What follows is a set of 13 crystals of space group P-4m2, with the mean nearest-neighbour distance, minimum optical phonon frequency and maximum zone-centre phonon frequency without LO shift of each worked out by calculation with PET-OMat-S in UPET.

| crystal | mean nearest-neighbour distance (Å) | min. optical phonon at Γ (cm⁻¹) | max. phonon at Γ, no LO shift (cm⁻¹) |
|---|---|---|---|
| MnHgS2 | 2.4714 | 42.4 | 268.9 |
| Al2GaBiSb4 | 2.7511 | 16.6 | 300.1 |
| MnTlCuN2 | 2.1663 | -35.7 | 530.4 |
| Hf4W2SiGeO16 | 1.8780 | -89.8 | 942.1 |
| Ca2ScMnBi4 | 3.1279 | -26.2 | 208.6 |
| Ba3Sr3Sn2S2 | 3.1473 | -25.7 | 279.2 |
| ZnCdSe2 | 2.5481 | 53.4 | 185.1 |
| AlInAs2N4 | 2.0666 | -232.6 | 513.0 |
| ZrHfO4 | 2.0694 | 73.0 | 640.0 |
| InCuSe2 | 2.4968 | 50.3 | 197.7 |
| TiCo8Mo3 | 2.4590 | -45.7 | 386.0 |
| RbTiCuN2 | 2.2156 | 62.7 | 517.2 |
| NbBiO4 | 2.1475 | -181.9 | 565.3 |

For maximum zone-centre phonon frequency without LO shift, Hf4W2SiGeO16 sits at the upper end of the table with 942.1 cm⁻¹ and ZnCdSe2 at the lower end with 185.1 cm⁻¹. On the whole, crystals with a higher maximum zone-centre phonon frequency without LO shift have a smaller mean nearest-neighbour distance, though the rule is not strict. One pair that breaks the pattern is Ba3Sr3Sn2S2 and ZnCdSe2. Although Ba3Sr3Sn2S2 has a higher maximum zone-centre phonon frequency without LO shift (279.2 cm⁻¹, compared with 185.1 cm⁻¹ for ZnCdSe2), its mean nearest-neighbour distance is larger (3.1473 Å, compared with 2.5481 Å). Al2GaBiSb4 and MnHgS2 break the pattern too: Al2GaBiSb4 has the higher maximum zone-centre phonon frequency without LO shift (300.1 cm⁻¹ against 268.9 cm⁻¹), yet its mean nearest-neighbour distance, at 2.7511 Å, is larger than that of MnHgS2 (2.4714 Å). Those 3 crystals that contain oxygen come out at 715.8 cm⁻¹ for the mean maximum zone-centre phonon frequency without LO shift, and the remaining crystals at 338.6 cm⁻¹.

Readers scanning the phonon frequencies will find that imaginary values appear as negative numbers. A single one is enough to show that the structure cannot remain stable in this form. These results do not reveal whether each crystal can be produced in practice. A few of them exist only on paper.